**Values of density and elastic constant C11 in crystals that contain iridium**

This entry gives the calculated density and elastic constant C11 for 14 crystals that contain iridium, obtained with SevenNet-l3i5 in SevenNet 0.13.0.

```
crystal      structure  density (g/cm³)  C11 (GPa)
TiIrO3             R3c            8.889     229.13
CoNiIrSi6         I4mm            6.378     209.24
Ir3Sn2S2          R-3m           11.245     170.91
Co3IrSi4            R3            8.602     318.69
Co2PtIr          I-4m2           16.084     306.60
BaSrIrO4          I4mm            7.544     209.63
Pd3Ir       Cu3Au type           13.968     262.97
AlCoCuIr         I-4m2           11.154     238.13
Fe3NiPtIr         P4mm           12.804     194.03
CeGa2Ir2        I4/mmm           11.903     166.52
AlCuIrRu          P4mm           11.769     261.01
CeAl2Ir2        I4/mmm           10.431     174.59
Mn2CoIrGe2       P-6m2           10.353      72.67
Co2IrSi6         P-3m1            6.477     191.01
```

The table reveals no clear link between the density and the elastic constant C11.